Calculated here with PET-OMAD-S in UPET: longitudinal speed of sound, transverse speed of sound, Young's modulus and formation energy of 10 crystals that contain sulfur, one row per crystal.

\begin{tabular}{lrrrrr}
\hline
crystal & structure & longitudinal speed of sound (km/s) & transverse speed of sound (km/s) & Young's modulus (GPa) & formation energy (eV/atom) \\
\hline
Mg5TeSe3S & Cm & 5.2 & 3.1 & 97.8 & -1.193 \\
Zn4SeS3 & P-43m & 5.0 & 2.7 & 83.9 & -0.783 \\
Ca2ZrSnS6 & P2\_1/c & 5.4 & 2.9 & 78.9 & -1.437 \\
SnPb3Se2S2 & Pmmm & 3.4 & 1.8 & 62.6 & -0.503 \\
MgZn3Te2S2 & P3m1 & 4.3 & 2.2 & 60.1 & -0.713 \\
Mg2Zn4Te3S3 & Cm & 4.3 & 2.2 & 54.3 & -0.709 \\
ZnPbSeS & R3m & 3.5 & 1.6 & 53.9 & -0.479 \\
Ge4SnTe2S3 & R3m & 3.5 & 1.8 & 47.7 & -0.213 \\
Mg2CdHg3S6 & Cm & 3.8 & 1.7 & 43.5 & -0.668 \\
Hg5Se4S & I-4m2 & 2.9 & 1.3 & 37.4 & -0.195 \\
\hline
\end{tabular}

Range of transverse speed of sound: from 1.3 km/s for Hg5Se4S up to 3.1 km/s for Mg5TeSe3S. As a rule, though with exceptions, the formation energy is lower in crystals whose transverse speed of sound is higher. Not every pair follows the tendency. The transverse speed of sound of Ge4SnTe2S3 is higher than that of Mg2CdHg3S6 (1.8 km/s versus 1.7 km/s), while its formation energy of -0.213 eV/atom is higher than the -0.668 eV/atom of Mg2CdHg3S6.